This table gives the density, mean nearest-neighbour distance and formation energy of 12 crystals of space group P4/mmm. All values were calculated with PET-MAD-S 1.6 using UPET.

<table>
<tr><th>crystal</th><th>density (g/cm³)</th><th>mean nearest-neighbour distance (Å)</th><th>formation energy (eV/atom)</th></tr>
<tr><td>CaZnF4</td><td>4.2</td><td>2.227</td><td>-3.3377</td></tr>
<tr><td>Zr2CN</td><td>6.9</td><td>2.326</td><td>-1.5712</td></tr>
<tr><td>Al5CuMo2</td><td>5.6</td><td>2.648</td><td>-0.2835</td></tr>
<tr><td>TiTaAl6</td><td>5.2</td><td>2.706</td><td>-0.4078</td></tr>
<tr><td>PdPt</td><td>16.5</td><td>2.770</td><td>-0.0491</td></tr>
<tr><td>TaAl3</td><td>6.7</td><td>2.799</td><td>-0.1158</td></tr>
<tr><td>K2GeSnCl6</td><td>2.6</td><td>2.848</td><td>-1.4692</td></tr>
<tr><td>BaNa4S2I2</td><td>2.9</td><td>2.893</td><td>-1.5687</td></tr>
<tr><td>Sn4Se3S</td><td>5.8</td><td>2.961</td><td>-0.4139</td></tr>
<tr><td>ZrAg</td><td>8.3</td><td>3.029</td><td>-0.0067</td></tr>
<tr><td>GaInTe2</td><td>6.6</td><td>3.031</td><td>-0.3061</td></tr>
<tr><td>CsPbBrCl2</td><td>4.3</td><td>3.099</td><td>-1.7226</td></tr>
</table>

Within this set, the formation energy and the mean nearest-neighbour distance vary without any evident connection.